# Computed minimum direct gap and volume per atom of crystals of space group I-4m2

Below are the minimum direct gap and volume per atom of 12 crystals of space group I-4m2. All values come from MS2 calculations run in VASP 6.6.1.

```
crystal    minimum direct gap (eV)  volume per atom (Å³)
Cd3Hg2Te5                      0.3                  34.5
HfTiSi2O8                      3.1                  10.2
AlB2N3                         4.0                   7.2
SiGe4                          0.7                  22.3
AlGa2As3                       1.4                  22.7
GeSnO4                         2.2                  12.2
Cd3Hg2Se5                      0.1                  28.9
HfSi2GeO8                      1.9                  10.1
HfGeO4                         3.6                  12.3
HfSi2SnO8                      3.5                  10.6
Si3Ge5Sn2                      0.4                  24.0
Y2AlInN4                       2.0                  12.7
```

- In general, a larger volume per atom goes with a smaller minimum direct gap in this table.
- Compare HfGeO4 and HfSi2GeO8: the volume per atom is 12.3 Å³ for HfGeO4 and 10.1 Å³ for HfSi2GeO8, so HfGeO4 has the larger volume per atom. Its minimum direct gap is nevertheless larger, at 3.6 eV against 1.9 eV.
- Averaged over the 5 crystals that contain oxygen, the volume per atom is 11.1 Å³. For the rest of the table the mean is 21.8 Å³.

Calculations of this kind do not show whether all of these crystals can be made. Some of them exist only on paper.